For 9 crystals that contain titanium we compute the minimum direct gaps with GLLB-SC in GPAW 26.7.0. The table gives the values. The crystal structures stem from an earlier relaxation with PBEsol. The mean atomic mass does not come from the calculations. It follows from the formula.

| crystal | mean atomic mass (u) | minimum direct gap (eV) |
|---|---|---|
| Ba2TiSnO6 (Fm-3m) | 53.72 | 5.17 |
| BaSrTi2O6 (Pmm2) | 41.67 | 4.16 |
| SrTiO3 (P4mm) | 36.70 | 4.32 |
| ZrTiO4 (I-4m2) | 33.85 | 4.65 |
| ZrTiO4 (Cm) | 33.85 | 5.60 |
| TiO2 (Fd-3m) | 26.62 | 5.75 |
| TiO2 (P6_422) | 26.62 | 5.94 |
| TiSi2GeN4O2 (P1) | 26.47 | 4.80 |
| TiSiO4 (F-43m) | 23.32 | 6.87 |

The minimum direct gap and the mean atomic mass tend to run in opposite directions: where the minimum direct gap is larger, the mean atomic mass is usually lower. A case that does not fit is the comparison of Ba2TiSnO6 (minimum direct gap 5.17 eV, mean atomic mass 53.72 u) with SrTiO3 (minimum direct gap 4.32 eV, mean atomic mass 36.70 u), where the larger minimum direct gap is accompanied by a higher mean atomic mass. ZrTiO4 (Cm) and TiSi2GeN4O2 also depart from the tendency. ZrTiO4 (Cm) has the larger minimum direct gap of the two, at 5.60 eV against 4.80 eV, yet its mean atomic mass of 33.85 u is higher than the 26.47 u of TiSi2GeN4O2. TiSiO4 has the largest minimum direct gap in the table (6.87 eV), and BaSrTi2O6 has the smallest minimum direct gap (4.16 eV).